## Point defects in crystals that contain yttrium: substitution energy and change in volume per atom

The table lists the substitution energy and change in volume per atom of 9 point defects in crystals that contain yttrium. All values were calculated with LDA in the unnamed plane-wave code.

```
crystal    crystal structure                                                                 defect  substitution energy (eV)  change in volume (%)
YIn3N4                 Pm-3m                                             Si-doped, cell of 32 atoms                      4.70                   4.8
LaYAl2O6                 R32                                             Cd-doped, cell of 40 atoms                      8.58                   4.1
LaYO3                  P-3m1                                             Cl-doped, cell of 30 atoms                      4.95                   3.8
YIr2Si2               I4/mmm                                             Sn-doped, cell of 25 atoms                      1.99                   2.6
Y2ScAlN4                R-3m                                              C-doped, cell of 32 atoms                      4.23                   0.8
YTaC2                   R-3m                                             Nb-doped, cell of 28 atoms                      0.28                   0.1
YSc2In2N5               Imm2                                              O-doped, cell of 30 atoms                     -2.58                   0.0
YRu3B2                  Cmmm  Zr-doped, −1.6% biaxial strain in the (10-10) plane, cell of 36 atoms                      0.02                  -0.2
LaYNb2O8                  C2                                             Mo-doped, cell of 24 atoms                      3.26                  -0.2
```

There is a clear tendency here. Where the change in volume per atom is larger, the substitution energy is usually higher too. Nb-doped YTaC2 and Mo-doped LaYNb2O8 run the other way. The change in volume per atom of Nb-doped YTaC2, at 0.1 %, is larger than the -0.2 % of Mo-doped LaYNb2O8, yet the substitution energy of Nb-doped YTaC2 is lower, at 0.28 eV against 3.26 eV.

All defects here are neutral, and their energies assume atoms are exchanged with the pure elements.